### Calculated change in volume per atom and substitution energy across point defects in crystals that contain aluminium

The values of change in volume per atom and substitution energy in the table come from PET-OMAD-S calculations in UPET 0.3.1 on 20 point defects in crystals that contain aluminium.

| crystal | crystal structure | defect | change in volume (%) | substitution energy (eV) |
|---|---|---|---|---|
| Ti4AlInC2 | P-6m2 | Si-doped, cell of 32 atoms | -1.02 | -0.5 |
| LaYAl2O6 | Imm2 | Sr-doped, cell of 40 atoms | -0.58 | -0.3 |
| Ti2NbAl9 | C2/m | Ge-doped, cell of 36 atoms | -0.36 | -0.1 |
| Nb4Al2CN | P-3m1 | Ta-doped, cell of 32 atoms | -0.08 | -0.1 |
| AlGa3In2N6 | Cm | Sn-doped, cell of 36 atoms | -0.12 | 0.1 |
| Sc6AlInC2 | P4/mmm | Ti-doped, cell of 30 atoms | -1.26 | 0.2 |
| Al3Cu2Ir | Cmmm | Zn-doped, cell of 24 atoms | -0.25 | 0.3 |
| AlP | zinc blende | Ga-doped, cell of 32 atoms | -0.10 | 0.4 |
| Al5Mo | P6_322 | Ga-doped, cell of 36 atoms | 0.06 | 0.4 |
| Al3InC3 | P-6m2 | Tl-doped, cell of 28 atoms | 0.26 | 0.4 |
| ZrAl3 | I4/mmm | Hf-doped, cell of 32 atoms | -0.22 | 0.4 |
| AlGa4InSb6 | P3m1 | Cd-doped, cell of 36 atoms | 0.87 | 0.6 |
| Al5GaAs6 | Pmm2 | Sb-doped, cell of 24 atoms | 1.97 | 0.7 |
| AlCu | R-3m | Cd-doped, cell of 32 atoms | 1.44 | 0.7 |
| Al4Ga3As7 | R3m | Sn-doped, cell of 42 atoms | 1.08 | 0.7 |
| Al4Ga4Sb5As3 | Cm | Hg-doped, cell of 32 atoms | 1.02 | 0.8 |
| Al4Sb3As | P-43m | Si-doped, cell of 32 atoms | -1.31 | 0.9 |
| Ti3NbAl2C2 | P3m1 | Cl-doped, cell of 32 atoms | 1.75 | 1.0 |
| Al4CuPt | R-3m | Cd-doped, cell of 24 atoms | 1.78 | 1.2 |
| Al5CuW2 | P4/mmm | In-doped, cell of 32 atoms | 1.31 | 1.2 |

Where the change in volume per atom is larger, the substitution energy is usually higher too. An exception is Ta-doped Nb4Al2CN, whose change in volume per atom of -0.08 % is larger than that of Si-doped Al4Sb3As (-1.31 %), while its substitution energy, -0.1 eV, is lower than that of Si-doped Al4Sb3As, 0.9 eV. The 4 crystals that contain copper have a mean substitution energy of 0.8 eV, the others one of 0.3 eV.